Calculations with PBEsol in VASP provide the Drude plasma energy, product of resistivity and mean free path and volume per atom of the 6 crystals that contain nickel shown in the table below. It should be kept in mind that the mean atomic mass is determined by the formula, not by the calculations.

\begin{tabular}{lrrrr}
\hline
crystal & Drude plasma energy (eV) & resistivity × mean free path (×10⁻¹⁶ Ω m²) & volume per atom (Å³) & mean atomic mass (u) \\
\hline
FeNi (R-3m) & 6.094 & 6.6 & 10.8 & 57.27 \\
NiCuSn (I4mm) & 6.434 & 9.3 & 14.2 & 80.32 \\
In4NiPd (P4/mmm) & 7.330 & 9.5 & 20.3 & 104.07 \\
Al3NiCuRu (Amm2) & 4.430 & 10.8 & 13.0 & 50.71 \\
LaNi2Ge2 (I4/mmm) & 4.527 & 11.6 & 16.9 & 80.31 \\
Al3NiRh2 (P4/mmm) & 4.984 & 12.0 & 12.7 & 57.58 \\
\hline
\end{tabular}

At the extremes of the table are In4NiPd, whose volume per atom of 20.3 Å³ is the largest volume per atom listed, and FeNi, whose volume per atom of 10.8 Å³ is the smallest volume per atom. The volume per atom and the mean atomic mass rise together in most cases, though not in every pair of crystals. Al3NiCuRu departs from this trend. Its volume per atom is larger than that of FeNi (13.0 Å³ against 10.8 Å³), yet its mean atomic mass is lower (50.71 u against 57.27 u).